Density and birefringence for a set of crystals that contain sodium

Below are 8 crystals that contain sodium with their density and birefringence. The values come from calculations with PBE, run in VASP 6.6.1.

| crystal | structure | density (g/cm³) | birefringence, extraordinary less ordinary index |
|---|---|---|---|
| NaCl | NiAs type | 2.06 | 0.0191 |
| Na3LiF4 | Pm-3m | 2.62 | 0.0000 |
| K2NaAlF6 | Fm-3m | 2.86 | 0.0000 |
| Na3LiBr4 | Pm-3m | 3.15 | 0.0000 |
| Cs2Na2TeS | P4mm | 3.61 | -0.0204 |
| KNaZn2F6 | Fm-3m | 3.71 | 0.0000 |
| Na2ZrMoO6 | R3 | 4.37 | -0.0382 |
| NaYbSe2 | R-3m | 5.83 | -0.3428 |

The density ranges from 2.06 g/cm³ for NaCl to 5.83 g/cm³ for NaYbSe2. Crystals with a higher birefringence mostly have a lower density. The tendency does not hold for KNaZn2F6 and Cs2Na2TeS. The birefringence of KNaZn2F6 is higher (0.0000, against -0.0204 for Cs2Na2TeS). Its density is higher (3.71 g/cm³, against 3.61 g/cm³).